Defect formation energy and gap between filled and empty levels for cadmium interstitials

This table holds calculated defect formation energy and gap between filled and empty levels for 12 cadmium interstitials. The method is PBEsol, and the program is VASP 6.6.1.

```
crystal	crystal structure	defect	defect formation energy (eV)	gap between filled and empty levels (eV)
CdHgSeS	R3m	Cd interstitial, cell of 29 atoms	1.43	0.47
ZnCdO2	P3m1	Cd interstitial, cell of 37 atoms	1.85	0.00
Cd4TeSe2S	Pm	Cd interstitial, −1% biaxial strain in the (001) plane, cell of 33 atoms	1.61	0.25
Mg5ZnCdSe7	Imm2	Cd interstitial, cell of 29 atoms	2.22	0.00
CdHgTeS	R3m	Cd interstitial, cell of 29 atoms	0.59	0.27
Cd2HgTe3	I-4m2	Cd interstitial, cell of 31 atoms	0.67	0.47
CdO	rock salt	Cd interstitial, cell of 33 atoms	6.27	0.00
CdS	rock salt	Cd interstitial, cell of 33 atoms	3.23	0.00
CdHg4S5	I-4m2	Cd interstitial, cell of 31 atoms	1.82	0.00
CdHg3Se4	P-42m	Cd interstitial, −0.5% biaxial strain in the (001) plane, cell of 33 atoms	0.89	0.31
CdTe	zinc blende	Cd interstitial, cell of 33 atoms	2.50	0.14
CdHg3Te3Se	Pmm2	Cd interstitial, cell of 33 atoms	1.02	0.00
```

By and large, the crystals with the larger gap between filled and empty levels are those with the lower defect formation energy. Against this tendency, the gap between filled and empty levels of the Cd interstitial in CdTe exceeds that of the Cd interstitial in CdHg3Te3Se (0.14 eV against 0.00 eV), while its defect formation energy is higher: 2.50 eV against 1.02 eV. The 6 entries that contain mercury average 1.07 eV in defect formation energy, against 2.95 eV for all other entries. Of all entries, the Cd interstitial in CdO has the highest defect formation energy (6.27 eV) and the Cd interstitial in CdHgTeS the lowest (0.59 eV). The energies given are for neutral defects and for atoms exchanged with the pure elements.